### Elastic constant C33, elastic constant C13, Young's modulus and maximum zone-centre phonon frequency without LO shift for a set of crystals of space group P-6m2

Calculations with PET-OMat-S in UPET 0.3.1 provide the elastic constant C33, elastic constant C13, Young's modulus and maximum zone-centre phonon frequency without LO shift of the 16 crystals of space group P-6m2 shown in the table below.

| crystal | C33 (GPa) | C13 (GPa) | Young's modulus (GPa) | max. phonon at Γ, no LO shift (cm⁻¹) |
|---|---|---|---|---|
| In2AgAuPd2 | 163.1 | 53 | 37.55 | 178 |
| MgZrCu2O4 | 228.4 | 92 | 53.54 | 521 |
| LiY2ZnIn2 | 62.3 | 39 | 73.94 | 390 |
| Mg2ScSe3F | 135.6 | 38 | 93.91 | 337 |
| Al6NiRu | 246.9 | 49 | 121.59 | 397 |
| ZrTi6CrC4 | 219.6 | 86 | 121.73 | 658 |
| Ti6NbCrC4 | 289.8 | 110 | 158.83 | 679 |
| Al2Ni7Si2 | 286.8 | 84 | 168.27 | 426 |
| Ni3Pd | 310.9 | 126 | 170.17 | 277 |
| Ti4SiGe | 293.4 | 53 | 187.78 | 339 |
| Ti2BrN | 272.8 | 31 | 238.66 | 426 |
| La2TaNbN4 | 389.6 | 155 | 279.50 | 657 |
| CoRhRu2 | 466.6 | 151 | 327.56 | 266 |
| TiNb2CN2 | 687.7 | 122 | 409.99 | 650 |
| Sc2TaNbN4 | 490.4 | 116 | 461.00 | 691 |
| TaV4N5 | 832.6 | 158 | 590.88 | 660 |

Within this set, the highest elastic constant C13 belongs to TaV4N5 (158 GPa), while the lowest elastic constant C13 is found for Ti2BrN (31 GPa). In general, the elastic constant C13 increases with the elastic constant C33, although the correspondence is not strict. Ti2BrN departs from this tendency. Its elastic constant C33 is higher than that of In2AgAuPd2 (272.8 GPa against 163.1 GPa), yet its elastic constant C13 is lower (31 GPa against 53 GPa).